**Manganese-doped crystals: substitution energy and distance to the site's neighbours**

Below are the substitution energy and distance to the site's neighbours for 8 manganese-doped crystals. All values were calculated with PET-OMat-S using UPET.

| crystal | crystal structure | defect | substitution energy (eV) | mean distance to neighbours (Å) |
|---|---|---|---|---|
| CoNiSi4 | R-3m | Mn-doped, cell of 24 atoms | 1.1 | 2.32 |
| ScRu | CsCl type | Mn-doped, cell of 32 atoms | 1.3 | 2.67 |
| Hf2Cu | I4/mmm | Mn-doped, cell of 27 atoms | 1.1 | 2.93 |
| CuBr | zinc blende | Mn-doped, cell of 32 atoms | 0.5 | 2.53 |
| Co2B | I4/mcm | Mn-doped, cell of 24 atoms | -0.2 | 2.47 |
| Co3Ni2Si10 | C2/m | Mn-doped, cell of 30 atoms | 1.1 | 2.33 |
| MgS | NiAs type | Mn-doped, cell of 36 atoms | 1.8 | 2.61 |
| Ta | bcc | Mn-doped, cell of 32 atoms | 0.0 | 2.76 |

Mn-doped MgS has the highest substitution energy in the table, 1.8 eV, and Mn-doped Co2B the lowest, -0.2 eV. For these crystals, the distance to the site's neighbours does not follow the substitution energy in any clear way.